Table of distance to the site's neighbours and change in volume per atom: point defects in crystals that contain tungsten

Here you will find 13 point defects in crystals that contain tungsten together with their distance to the site's neighbours and change in volume per atom. Every value comes from a PBEsol calculation run in VASP.

| crystal | crystal structure | defect | mean distance to neighbours (Å) | change in volume (%) |
|---|---|---|---|---|
| Nb2WMoO8 | Pmmm | 12.5% As | 2.5576 | 16.47 |
| Li2WSnO6 | R3 | Hg-doped, cell of 40 atoms | 2.1812 | 3.70 |
| TaWN2 | Pmm2 | 12.5% Sb | 2.3643 | 2.46 |
| WB2 | P6_3/mmc | 12.5% N | 1.7031 | 2.31 |
| WC | WC type | P-doped, cell of 36 atoms | 2.3040 | 2.22 |
| WO3 | P4/ncc | Hf-doped, cell of 32 atoms | 2.0302 | 2.15 |
| Ru3WO8 | R-3 | 6.25% F | 2.0827 | 0.88 |
| W | bcc | 3.12% Nb | 2.7484 | 0.40 |
| WGe2 | I4/mmm | Mo-doped, cell of 27 atoms | 2.7036 | −0.06 |
| Al10WMo | P312 | 3.33% Zn | 2.7734 | −0.15 |
| VWN2 | Pmm2 | Mo-doped, cell of 32 atoms | 2.1457 | −0.15 |
| TiWN2 | P3m1 | 25% O | 2.1330 | −0.22 |
| WMo2 | CdI2 type | 25% Cr | 2.6844 | −2.21 |

We see no clear connection between distance to the site's neighbours and change in volume per atom across these crystals. Of all entries, WB2 with 12.5% N has the smallest distance to the site's neighbours and Al10WMo with 3.33% Zn the largest, at 1.7031 Å and 2.7734 Å respectively. Averaged over the 3 crystals that contain molybdenum, the distance to the site's neighbours is 2.6718 Å. For the remaining crystals it is 2.2396 Å.